UPET calculations at the PET-OMAD-S level gave the surface energy and mean nearest-neighbour distance of 14 films that contain phosphorus shown in the table.

| crystal | crystal structure | film | surface energy (J/m²) | mean nearest-neighbour distance (Å) |
|---|---|---|---|---|
| CuP2(001) | P2_1/c | 3.4 Å | 1.010 | 2.208 |
| AlGa2SbP2(100) | I-4m2 | 4.1 Å | 0.623 | 2.343 |
| CaZn2P2(10-11) | P-3m1 | 12.3 Å | 1.059 | 2.458 |
| Al4SbAsP2(11-20) | R3m | 4.0 Å | 0.656 | 2.360 |
| Al3GaAs3P(11-20) | R3m | 6.0 Å | 0.826 | 2.405 |
| Al2PN(10-10) | R-3m | 4.6 Å | 0.952 | 2.008 |
| LiZnP(110) | half-Heusler | 14.2 Å | 0.709 | 2.422 |
| AlInP2(11-20) | P3m1 | 6.0 Å | 0.776 | 2.385 |
| AlGa2AsP2(11-20) | P3m1 | 5.9 Å | 0.859 | 2.355 |
| AlGa4P5(11-20) | R3m | 3.9 Å | 0.749 | 2.285 |
| AlIn4AsP4(11-20) | R3m | 8.3 Å | 0.662 | 2.480 |
| AlGa2As2P(100) | I-4m2 | 5.9 Å | 0.790 | 2.395 |
| Al5AsP4(100) | Imm2 | 5.8 Å | 1.010 | 2.350 |
| CdGeAsP(11-20) | R3m | 8.2 Å | 0.471 | 2.363 |

A clear trend of the surface energy with the mean nearest-neighbour distance is not found for these crystals. Of all crystals in the table, AlIn4AsP4(11-20) has the largest mean nearest-neighbour distance, at 2.480 Å. Al2PN(10-10) has the smallest, at 2.008 Å. AlGa2SbP2(100) and Al5AsP4(100) have nearly the same mean nearest-neighbour distance (2.343 Å and 2.350 Å) but clearly different surface energies (0.623 J/m² and 1.010 J/m²).